Calculated ionisation energy and band gap for films with (11-20) faces

The ionisation energy and band gap shown here for 14 films with (11-20) faces were obtained by calculation, with PBEsol as the method and Quantum ESPRESSO 7.5 as the program.

| crystal | crystal structure | film | ionisation energy (eV) | band gap (eV) |
|---|---|---|---|---|
| MgHgTeSe(11-20) | R3m | 8.9 Å | 5.5 | 1.2 |
| In2CS(11-20) | R3m | 7.6 Å | 5.0 | 0.6 |
| Mg2AsI(11-20) | P3m1 | 6.2 Å | 4.9 | 0.8 |
| MgZnHgTe3(11-20) | P3m1 | 9.0 Å | 5.3 | 1.4 |
| Zn2TeSe(11-20) | P3m1 | 10.3 Å | 5.4 | 1.6 |
| Si2Ge5C(11-20) | P3m1 | 9.4 Å | 4.8 | 0.3 |
| ZnCd2Te3(11-20) | P3m1 | 9.0 Å | 5.3 | 1.5 |
| TiZnO3(11-20) | R-3 | 10.1 Å | 7.0 | 2.6 |
| ZnCdTe2(11-20) | R3m | 4.4 Å | 5.4 | 2.2 |
| AlP(11-20) | wurtzite | 9.6 Å | 5.8 | 1.8 |
| Al2O3(11-20) | R3m | 10.6 Å | 6.7 | 3.4 |
| SrAl2Si2(11-20) | P-3m1 | 8.4 Å | 3.7 | 0.4 |
| Zn2TeS(11-20) | P3m1 | 4.0 Å | 5.9 | 2.9 |
| Mg3Hg2SeS4(11-20) | R3m | 6.2 Å | 5.7 | 1.7 |

The highest ionisation energy in the table belongs to TiZnO3(11-20), at 7.0 eV, and the lowest to SrAl2Si2(11-20), at 3.7 eV. On the whole, crystals with a larger band gap also have a higher ionisation energy, though the pattern is not without exceptions. One exception is ZnCd2Te3(11-20) compared with MgHgTeSe(11-20). Although the band gap of ZnCd2Te3(11-20) is larger, at 1.5 eV against 1.2 eV, its ionisation energy of 5.3 eV is lower than the 5.5 eV of MgHgTeSe(11-20).